Calculations with MACE-MPA-0 in MACE 0.3.16 yield the volume per atom, transverse speed of sound and bulk modulus of the 6 crystals that contain mercury in the table.

```
crystal     structure  volume per atom (Å³)  transverse speed of sound (km/s)  bulk modulus (GPa)
ScZrAg5Hg        Amm2                19.317                             1.774               78.41
Zn3Hg2Se4S        R3m                25.722                             1.769               50.65
MgHg2Te3         P3m1                36.275                             1.494               34.87
Mg2ZnHgO4        P4mm                11.830                             2.415              116.63
CdHgSeS          Pmm2                28.643                             1.461               43.34
ScZrAgHg5        Amm2                21.578                             1.356               70.25
```

No crystal in the table exceeds the volume per atom of MgHg2Te3 (36.275 Å³), and none falls below that of Mg2ZnHgO4 (11.830 Å³). Sorting the crystals by bulk modulus gives the order by volume per atom turned around.